This table covers 11 crystals that contain titanium. For each, the volume per atom, density of states near the Fermi level and shear modulus were computed with PBE. GPAW was used.

```json
[
  {"crystal": "TiZn3 (Cu3Au type)", "volume per atom (Å³)": 15.04, "DOS within 0.2 eV of the Fermi level (states/eV per atom)": 0.81, "shear modulus (GPa)": 43.60},
  {"crystal": "TiNbGe4 (F222)", "volume per atom (Å³)": 16.28, "DOS within 0.2 eV of the Fermi level (states/eV per atom)": 0.36, "shear modulus (GPa)": 86.57},
  {"crystal": "Ti3AlGe (Pm-3m)", "volume per atom (Å³)": 20.42, "DOS within 0.2 eV of the Fermi level (states/eV per atom)": 0.96, "shear modulus (GPa)": 39.23},
  {"crystal": "TiTaGe2 (Amm2)", "volume per atom (Å³)": 16.70, "DOS within 0.2 eV of the Fermi level (states/eV per atom)": 0.49, "shear modulus (GPa)": 43.40},
  {"crystal": "TiSi (rock salt)", "volume per atom (Å³)": 16.54, "DOS within 0.2 eV of the Fermi level (states/eV per atom)": 0.30, "shear modulus (GPa)": 22.18},
  {"crystal": "TiGe (P6_3/mmc)", "volume per atom (Å³)": 21.67, "DOS within 0.2 eV of the Fermi level (states/eV per atom)": 0.29, "shear modulus (GPa)": 16.50},
  {"crystal": "TiAg (CsCl type)", "volume per atom (Å³)": 17.66, "DOS within 0.2 eV of the Fermi level (states/eV per atom)": 0.90, "shear modulus (GPa)": 32.43},
  {"crystal": "Ba2TiTaO6 (Fm-3m)", "volume per atom (Å³)": 13.63, "DOS within 0.2 eV of the Fermi level (states/eV per atom)": 0.24, "shear modulus (GPa)": 99.15},
  {"crystal": "Ti3Ta (Fm-3m)", "volume per atom (Å³)": 17.42, "DOS within 0.2 eV of the Fermi level (states/eV per atom)": 1.98, "shear modulus (GPa)": 18.78},
  {"crystal": "Ti2Ni (antifluorite)", "volume per atom (Å³)": 16.66, "DOS within 0.2 eV of the Fermi level (states/eV per atom)": 1.82, "shear modulus (GPa)": 13.62},
  {"crystal": "TiNiWMo (F-43m)", "volume per atom (Å³)": 14.74, "DOS within 0.2 eV of the Fermi level (states/eV per atom)": 1.28, "shear modulus (GPa)": 71.48}
]
```

On the whole, the shear modulus is lower in crystals whose volume per atom is larger. The trend is not without exceptions. One exception is Ti3AlGe compared with Ti2Ni: Ti3AlGe has the larger volume per atom of the two (20.42 Å³ against 16.66 Å³), yet its shear modulus is higher (39.23 GPa against 13.62 GPa). TiTaGe2 and TiSi also go against the tendency. TiTaGe2 has the larger volume per atom (16.70 Å³ against 16.54 Å³). Yet its shear modulus is higher than that of TiSi: 43.40 GPa against 22.18 GPa. The volume per atom is almost equal for TiNbGe4 (16.28 Å³) and TiSi (16.54 Å³). The shear modulus, however, is 86.57 GPa for TiNbGe4 and 22.18 GPa for TiSi.